### Density and volume per atom for a set of crystals of space group P-62m

Listed below are 16 crystals of space group P-62m together with their density and volume per atom, as calculated in SIESTA at the PBE level. The mean atomic mass in the table is not a calculated result. It follows directly from the chemical formula.

| crystal | density (g/cm³) | mean atomic mass (u) | volume per atom (Å³) |
|---|---|---|---|
| Ni6Sn2B | 8.7 | 66.71 | 12.779 |
| KO | 2.4 | 27.55 | 18.854 |
| Ti3P2S3 | 3.7 | 37.72 | 17.101 |
| CaCdSn | 5.5 | 90.40 | 27.073 |
| NaS | 2.0 | 27.52 | 23.103 |
| Ni6Si2B | 7.5 | 46.57 | 10.346 |
| TaN | 14.0 | 97.48 | 11.576 |
| CaCdGe | 5.3 | 75.04 | 23.649 |
| ZrRuSi | 7.6 | 73.46 | 16.129 |
| Mg5In | 2.8 | 39.39 | 23.028 |
| Y3Te3N | 5.5 | 94.79 | 28.594 |
| YAgGe | 7.1 | 89.80 | 21.082 |
| Hf6FeSb2 | 12.1 | 152.26 | 20.815 |
| CaCdPb | 6.9 | 119.90 | 28.689 |
| Ni6Sn2C | 8.8 | 66.84 | 12.639 |
| YZnSi | 5.3 | 60.79 | 19.213 |

The density ranges from 2.0 g/cm³ for NaS up to 14.0 g/cm³ for TaN. The density and the mean atomic mass tend to rise together: a higher density mostly goes with a higher mean atomic mass.

Compare Ni6Sn2B with Y3Te3N. The density is 8.7 g/cm³ for Ni6Sn2B and 5.5 g/cm³ for Y3Te3N, so Ni6Sn2B has the higher density, but its mean atomic mass is lower: 66.71 u against 94.79 u. The larger volume per atom of Y3Te3N accounts for its lower density compared with Ni6Sn2B, despite its heavier atoms. Density equals mean atomic mass over volume per atom, and the volumes are 28.594 Å³ and 12.779 Å³ respectively. Consider CaCdGe 5.3 g/cm³, CaCdSn 5.5 g/cm³, CaCdPb 6.9 g/cm³. Here a single element moves down its group, and with each step the density becomes larger.